### Films that contain cobalt: density of states near the Fermi level and net spin moment per atom

For 7 films that contain cobalt, the density of states near the Fermi level and net spin moment per atom were calculated with revPBE using GPAW 26.7.0. The results are collected in the following table. Prior to these calculations, the structures had been relaxed with PBEsol.

```
crystal       crystal structure                     film  DOS within 0.2 eV of the Fermi level (states/eV per atom)  net moment per atom (μB)
Co3Cu(100)               I4/mmm                    5.2 Å                                                        1.3                       1.3
Fe3CoB4(001)                  –   8 Å, Co at the surface                                                        0.7                       0.7
FeCo3(11-20)              P-6m2                    3.7 Å                                                        1.1                       2.1
CoPt(110)                P4/mmm                    3.8 Å                                                        1.4                       1.3
Fe2Co5(100)                C2/m                    4.1 Å                                                        0.9                       2.1
Fe4Co(100)                    –  11 Å, Fe at the surface                                                        0.8                       2.4
CoCu3(111)           Cu3Au type                    6.1 Å                                                        1.0                       0.3
```

Within this set, the net spin moment per atom shows no evident dependence on the density of states near the Fermi level. Taken as a group, the 4 crystals that contain iron have a mean net spin moment per atom of 1.8 μB, against 1.0 μB for the rest of the table.